We calculate the mean nearest-neighbour distance, minimum direct gap and effective hole mass of 6 crystals of space group P2/m with r2SCAN, running VASP 6.6.1, and collect the results in this table. Unlike the other columns, the mean atomic mass follows from the formula rather than from the calculations.

```
crystal,mean nearest-neighbour distance (Å),mean atomic mass (u),minimum direct gap (eV),hole mass (mₑ)
Y6ScGaN8,2.354,47.5,0.76,0.42
YSc4AlN6,2.220,31.6,0.56,0.37
Y3Sc2BN6,2.150,37.6,0.71,0.35
HfGe3O8,1.909,43.7,2.25,1.52
Cu7AgO4,1.864,51.4,0.71,0.81
Cu7AuO4,1.862,58.8,0.62,0.41
```

- Y6ScGaN8 has the largest mean nearest-neighbour distance in the table, at 2.354 Å, and Cu7AuO4 has the smallest, at 1.862 Å.
- A larger mean nearest-neighbour distance generally goes with a lower mean atomic mass in this table.
- Compare Y6ScGaN8 with Y3Sc2BN6: Y6ScGaN8 has a larger mean nearest-neighbour distance (2.354 Å against 2.150 Å), and still its mean atomic mass is higher (47.5 u against 37.6 u).

Whether all of these crystals can be made lies outside what these calculations show. Some are known only on paper.